### Films with (001) faces: mean nearest-neighbour distance and surface energy

This table gives calculated values of the mean nearest-neighbour distance and surface energy for 11 films with (001) faces, obtained with rigid-ion Morse in LAMMPS.

```
crystal         crystal structure    film  mean nearest-neighbour distance (Å)  surface energy (J/m²)
SiGeO4(001)               P-42_1m   5.6 Å                               1.6530                   1.22
GeSnO4(001)                I4_1/a  10.7 Å                               1.8208                   0.82
ScAlO3(001)                  Pnma   5.0 Å                               1.8855                   2.11
Mg4ZnO5(001)                 Immm   7.4 Å                               2.0614                   2.04
Mg2ZnO3(001)                 Immm  18.1 Å                               2.0755                   1.99
Al2O3(001)                   C2/m  16.4 Å                               1.7235                   2.47
SrCoGe2O6(001)               C2/c   7.9 Å                               1.8123                   1.13
SrO(001)                rock salt  10.3 Å                               2.5726                   0.59
ZrTiO4(001)                  P2/c  10.2 Å                               1.9352                   1.44
GeO2(001)                I4_1/amd   4.6 Å                               1.8562                   1.62
TiGeO4(001)               P-42_1m   5.9 Å                               1.7359                   1.66
```

Sorted by surface energy, the crystals show no systematic order in mean nearest-neighbour distance. No crystal in the table exceeds the mean nearest-neighbour distance of SrO(001), which is 2.5726 Å, and none falls below that of SiGeO4(001), which is 1.6530 Å.